Band gaps of crystals that contain zinc

For 16 crystals that contain zinc, the table gives the band gaps as obtained from HSE06 calculations carried out with VASP 6.6.1. The atomic positions and cell shapes had already been relaxed with PBE before the present calculations. No calculation enters the mean atomic mass. It follows from the formula of each crystal.

```
crystal             mean atomic mass (u)  band gap (eV)
ZnCdSn2O6 (R3)                        51            2.7
ZnCdGeSnO6 (R3)                       47            3.1
MnZnS2 (P3m1)                         46            2.2
ZnCd3O4 (P-43m)                       58            1.2
Mg2ZnO3 (P-3m1)                       27            4.6
Mg3ZnS4 (Cmmm)                        33            2.3
Zn2P2O7 (C2/m)                        28            5.5
ScZn2CuSe4 (I-42m)                    69            2.5
MgZn3Se2S2 (P3m1)                     55            2.6
Sr2ZnWO6 (P2_1/c)                     52            4.6
MgZn2CdTe4 (Pm)                       97            2.0
Zn5PbSe3S3 (P3m1)                     72            1.5
Mg2Zn3Se5 (R3m)                       64            2.5
TiZnTl2S4 (C2/m)                      81            1.1
Zn6Al3GaO12 (Pm)                      33            3.2
ZnSn2S3 (P3m1)                        66            1.7
```

The largest band gap in the table belongs to Zn2P2O7 (5.5 eV), the smallest to TiZnTl2S4 (1.1 eV). On the whole, the mean atomic mass is lower where the band gap is larger. Sr2ZnWO6 and Mg3ZnS4 show that the rule can fail. The band gap is larger for Sr2ZnWO6 (4.6 eV) than for Mg3ZnS4 (2.3 eV), whereas the mean atomic mass is higher for Sr2ZnWO6 (52 u) than for Mg3ZnS4 (33 u). Among the entries, 7 crystals contain oxygen. Their band gap averages 3.6 eV, while the others average 2.0 eV.